The table lists the minimum optical phonon frequency, maximum zone-centre phonon frequency without LO shift, Young's modulus and density of 14 crystals of three elements, all calculated with PBEsol in the unnamed plane-wave code.

| crystal | min. optical phonon at Γ (cm⁻¹) | max. phonon at Γ, no LO shift (cm⁻¹) | Young's modulus (GPa) | density (g/cm³) |
|---|---|---|---|---|
| Ba3GaO (Pm-3m) | 13.98 | 164 | 45.8 | 5.4 |
| Ga4In3Sb7 (R3m) | 22.17 | 208 | 62.0 | 5.6 |
| NbPtRh2 (P4/mmm) | 123.34 | 213 | 389.9 | 14.1 |
| Cu2AgRh (Heusler) | 161.02 | 216 | 126.7 | 10.6 |
| Cu6RhIr (P-6m2) | 67.45 | 264 | 109.9 | 11.7 |
| TiCoAg2 (P4mm) | 104.14 | 277 | 104.4 | 9.0 |
| MgPb2S3 (P-3m1) | 49.64 | 278 | 83.8 | 6.5 |
| CaNiCl3 (cubic perovskite) | -116.98 | 310 | 41.8 | 3.5 |
| ZrTaSi2 (P4/mmm) | 84.75 | 412 | 156.3 | 7.7 |
| Y4TaN5 (I4) | 150.41 | 520 | 315.6 | 7.6 |
| NaBiO3 (R3c) | 146.94 | 621 | 144.8 | 7.0 |
| TiMoN (Imma) | 130.57 | 639 | 292.8 | 7.4 |
| TiAlN2 (P-4m2) | 250.97 | 656 | 220.2 | 3.8 |
| Al2TeC (R3m) | 107.91 | 686 | 83.8 | 4.2 |

In most pairs of crystals, the one with the higher Young's modulus also has the higher minimum optical phonon frequency. Compare NbPtRh2 and Cu2AgRh: the Young's modulus is 389.9 GPa for NbPtRh2 and 126.7 GPa for Cu2AgRh, while the minimum optical phonon frequency is 123.34 cm⁻¹ and 161.02 cm⁻¹. Against the tendency, the minimum optical phonon frequency of NbPtRh2 is lower. Crystals that contain nitrogen (3 in the table) reach a mean Young's modulus of 276.2 GPa, compared with 122.7 GPa for the rest. NbPtRh2 reaches the highest Young's modulus in the table (389.9 GPa), while CaNiCl3 has the lowest (41.8 GPa). A negative value in the phonon table marks an imaginary frequency. The structure with that frequency is not stable in this form.